## Crystals that contain selenium: band gap and mean nearest-neighbour distance

For 16 crystals that contain selenium we computed the band gap and mean nearest-neighbour distance with PBE in VASP, and the results are collected in the table.

| crystal | structure | band gap (eV) | mean nearest-neighbour distance (Å) |
|---|---|---|---|
| Sn3TeSeS | C2 | 0.000 | 2.88 |
| MgHgPbSe3 | P-6 | 0.000 | 2.83 |
| TlCu2Se2 | I4/mmm | 0.000 | 2.67 |
| Zn2Hg2Te3Se | Pm | 0.000 | 2.67 |
| ZnPtSe2 | P-3m1 | 0.000 | 2.66 |
| ZnSn2Se3 | I4/mmm | 0.000 | 2.65 |
| GaIn3Se5S | P1 | 0.000 | 2.61 |
| Zn4Hg4Te4Se3S | Pm | 0.000 | 2.61 |
| Cd8Se3S5 | P3m1 | 0.601 | 2.59 |
| PtSnSe4 | Imma | 0.352 | 2.57 |
| Mg2Zn2Cd2Se5S | P3m1 | 1.011 | 2.54 |
| ZnSe | wurtzite | 1.182 | 2.48 |
| ZnAl2Se4 | Aem2 | 1.809 | 2.41 |
| ZnCu4HgSi2Se8 | C2 | 0.254 | 2.40 |
| Li3PSe2S2 | Fmm2 | 2.262 | 2.27 |
| Be4Se3S | P-43m | 2.595 | 2.18 |

There is a tendency in the table: a larger band gap mostly comes with a smaller mean nearest-neighbour distance. The tendency does not hold for Mg2Zn2Cd2Se5S and ZnCu4HgSi2Se8. The band gap of Mg2Zn2Cd2Se5S is larger, 1.011 eV compared with 0.254 eV, but its mean nearest-neighbour distance, 2.54 Å, is larger than that of ZnCu4HgSi2Se8, 2.40 Å. In the mean nearest-neighbour distance column the two ends are Sn3TeSeS and Be4Se3S: Sn3TeSeS has the largest mean nearest-neighbour distance with 2.88 Å, and Be4Se3S the smallest mean nearest-neighbour distance with 2.18 Å. Calculations of this kind do not tell us whether all of these crystals can actually be made. Some of them exist only on paper.